**Table of density, formation energy and elastic constant C44 for crystals that contain sulfur**

Below are density, formation energy and elastic constant C44 of 6 crystals that contain sulfur. We calculated them with UPET at the PET-MAD-S 1.6 level.

| crystal | density (g/cm³) | formation energy (eV/atom) | C44 (GPa) |
|---|---|---|---|
| ZrHfGe2S8 (P422) | 4.82 | −0.94 | 42.14 |
| Mg2Hg4Se3S3 (P3m1) | 6.11 | −0.65 | 12.87 |
| Li4Cd2CS2 (P4/mmm) | 3.89 | −0.36 | 21.30 |
| Mg4CdS5 (R3m) | 2.64 | −1.51 | 17.05 |
| Mg5SeS4 (R3m) | 2.33 | −1.63 | 17.31 |
| GaInS3 (R-3) | 4.63 | −0.70 | 19.49 |

In these crystals, elastic constant C44 and formation energy do not appear to be related in any clear way. Averaged over the 3 crystals that contain magnesium, the elastic constant C44 is 15.74 GPa. For the rest it is 27.64 GPa. The elastic constant C44 ranges from 12.87 GPa for Mg2Hg4Se3S3 to 42.14 GPa for ZrHfGe2S8.